**Crystals that contain arsenic: Fermi velocity and density of states near the Fermi level**

The following values of Fermi velocity and density of states near the Fermi level were calculated for 7 crystals that contain arsenic with PW91, using VASP 6.6.1. All structures were relaxed with PBEsol before these calculations. The mean atomic mass in the table is taken from the chemical formula, not from the calculations.

| crystal | structure | mean Fermi velocity (×10⁵ m/s) | mean atomic mass (u) | DOS within 0.2 eV of the Fermi level (states/eV per atom) |
|---|---|---|---|---|
| NbMnAs2 | P-3m1 | 2.9 | 74 | 0.63 |
| AlInAs2 | P4/mmm | 9.5 | 73 | 0.35 |
| VAlAsN | P3m1 | 3.0 | 42 | 0.55 |
| InTlAs2 | P4/mmm | 7.9 | 117 | 0.40 |
| SiPbAs2 | R3m | 6.8 | 96 | 0.46 |
| GaInAs2 | P4/mmm | 9.1 | 84 | 0.37 |
| InAuAs2 | P4/mmm | 8.9 | 115 | 0.47 |

- Of the crystals listed, AlInAs2 has the highest Fermi velocity (9.5 ×10⁵ m/s) and NbMnAs2 the lowest Fermi velocity (2.9 ×10⁵ m/s).
- The density of states near the Fermi level is mostly lower where the Fermi velocity is higher, though not in every case.
- InAuAs2 and InTlAs2 run against this tendency: InAuAs2 has the higher Fermi velocity (8.9 ×10⁵ m/s against 7.9 ×10⁵ m/s), yet its density of states near the Fermi level is higher (0.47 states/eV per atom against 0.40 states/eV per atom).
- The mean Fermi velocity is 8.8 ×10⁵ m/s among the 4 crystals that contain indium and 4.2 ×10⁵ m/s among the others.